Here we look at 6 films that contain sulfur. For each one, the minimum direct gap, ionisation energy and electron affinity were computed with vdW-DF-cx, using SIESTA, and the results are collected in the table. The structures used here were relaxed beforehand with r2SCAN, another method.

```
crystal,crystal structure,film,minimum direct gap (eV),ionisation energy (eV),electron affinity (eV)
CuAgS(010),Cmcm,10.1 Å,1.076,5.1,4.5
MgZnSeS(11-20),R3m,4.0 Å,3.370,6.3,3.0
ZnCd2SeS2(100),I-4m2,4.1 Å,2.246,5.8,3.5
BaLi2GeS4(100),I-42m,16.7 Å,2.178,6.0,3.8
NaLuSeS(110),I4_1md,11.9 Å,2.072,4.8,2.7
ReMoTe2S2(110),Imm2,10.0 Å,0.362,4.7,4.4
```

Sort the rows by minimum direct gap and the ionisation energy mostly climbs along with it, so a larger minimum direct gap usually means a higher ionisation energy. The trend breaks for ZnCd2SeS2(100) and BaLi2GeS4(100): ZnCd2SeS2(100) has a larger minimum direct gap (2.246 eV, against 2.178 eV for BaLi2GeS4(100)), but the ionisation energy of ZnCd2SeS2(100) is lower, at 5.8 eV against 6.0 eV. The largest minimum direct gap belongs to MgZnSeS(11-20) (3.370 eV), the smallest to ReMoTe2S2(110) (0.362 eV). Group the crystals by whether they contain selenium. The 3 that do have a mean minimum direct gap of 2.563 eV, the others one of 1.205 eV.